The table lists ionisation energy, band gap and electron affinity for 8 films with (10-10) faces, all computed with PBE in CP2K 2026.2. The structures were relaxed with PBEsol beforehand.

| crystal | crystal structure | film | ionisation energy (eV) | band gap (eV) | electron affinity (eV) |
|---|---|---|---|---|---|
| ZnO(10-10) | wurtzite | 5.6 Å | 5.9 | 1.358 | 4.50 |
| AlF3(10-10) | R-3c | 4.3 Å | 10.0 | 6.375 | 3.64 |
| ZnS(10-10) | wurtzite | 6.6 Å | 6.0 | 2.443 | 3.51 |
| LiAgCl2(10-10) | R-3m | 5.4 Å | 6.1 | 2.598 | 3.48 |
| Sc2GaN3(10-10) | P-3m1 | 10.8 Å | 4.3 | 1.087 | 3.21 |
| Ge(10-10) | P6_3/mmc | 6.9 Å, H-capped | 4.0 | 0.960 | 3.00 |
| SiC(10-10) | wurtzite | 13.3 Å, H-capped | 4.9 | 2.704 | 2.24 |
| LiBr(10-10) | wurtzite | 7.2 Å | 7.1 | 5.028 | 2.11 |

AlF3(10-10) tops the table in ionisation energy with 10.0 eV, while Ge(10-10) sits at the bottom with 4.0 eV. Where the band gap is larger, the ionisation energy is mostly higher as well. An exception: SiC(10-10) has a larger band gap than ZnS(10-10) (2.704 eV, 2.443 eV), and still its ionisation energy is lower (4.9 eV, 6.0 eV).